Table of density of states near the Fermi level and work function for films with (110) faces

This table covers 11 films with (110) faces. Its columns give the density of states near the Fermi level and work function. The numbers come from LDA calculations run in VASP. The structures used here were not relaxed with the same method. They were relaxed beforehand with r2SCAN.

```json
[
  {"crystal": "PdPt2(110)", "crystal structure": "I4/mmm", "film": "7.8 Å", "DOS within 0.2 eV of the Fermi level (states/eV per atom)": 1.852, "work function (eV)": 5.8},
  {"crystal": "MnPt(110)", "crystal structure": "P4/mmm", "film": "10.1 Å", "DOS within 0.2 eV of the Fermi level (states/eV per atom)": 0.704, "work function (eV)": 5.1},
  {"crystal": "VWGe4(110)", "crystal structure": "C2/m", "film": "9.1 Å", "DOS within 0.2 eV of the Fermi level (states/eV per atom)": 0.614, "work function (eV)": 5.0},
  {"crystal": "CoNiSiGe(110)", "crystal structure": "Pmm2", "film": "8.9 Å", "DOS within 0.2 eV of the Fermi level (states/eV per atom)": 0.615, "work function (eV)": 5.0},
  {"crystal": "TaAlCo2(110)", "crystal structure": "Heusler", "film": "8.3 Å", "DOS within 0.2 eV of the Fermi level (states/eV per atom)": 0.922, "work function (eV)": 4.9},
  {"crystal": "Cr2In(110)", "crystal structure": "I4/mmm", "film": "8.5 Å", "DOS within 0.2 eV of the Fermi level (states/eV per atom)": 0.753, "work function (eV)": 4.9},
  {"crystal": "TiAlCoRu(110)", "crystal structure": "F-43m", "film": "6.3 Å", "DOS within 0.2 eV of the Fermi level (states/eV per atom)": 0.792, "work function (eV)": 4.8},
  {"crystal": "TiTaC2(110)", "crystal structure": "P4/mmm", "film": "8.8 Å", "DOS within 0.2 eV of the Fermi level (states/eV per atom)": 0.229, "work function (eV)": 4.2},
  {"crystal": "Li2CdGe(110)", "crystal structure": "Heusler", "film": "6.7 Å", "DOS within 0.2 eV of the Fermi level (states/eV per atom)": 0.426, "work function (eV)": 4.1},
  {"crystal": "ThSi2(110)", "crystal structure": "I4_1/amd", "film": "7.2 Å", "DOS within 0.2 eV of the Fermi level (states/eV per atom)": 0.534, "work function (eV)": 4.0},
  {"crystal": "TaNb2CN2(110)", "crystal structure": "I4mm", "film": "8.8 Å", "DOS within 0.2 eV of the Fermi level (states/eV per atom)": 0.410, "work function (eV)": 3.8}
]
```

The work function is largest for PdPt2(110). Its value is 5.8 eV. The work function is smallest for TaNb2CN2(110). Its value is 3.8 eV. A pattern appears when we sort by work function. As the work function becomes larger, the density of states near the Fermi level mostly becomes higher. Some crystals may break the pattern. Here is one exception. The work function of VWGe4(110) is 5.0 eV, and that of TiAlCoRu(110) is 4.8 eV. So VWGe4(110) has the larger work function. But the density of states near the Fermi level of VWGe4(110) is lower: 0.614 states/eV per atom, compared with 0.792 states/eV per atom for TiAlCoRu(110). Let us compare averages. The 3 crystals that contain tantalum have a mean work function of 4.3 eV. The rest have a mean work function of 4.8 eV.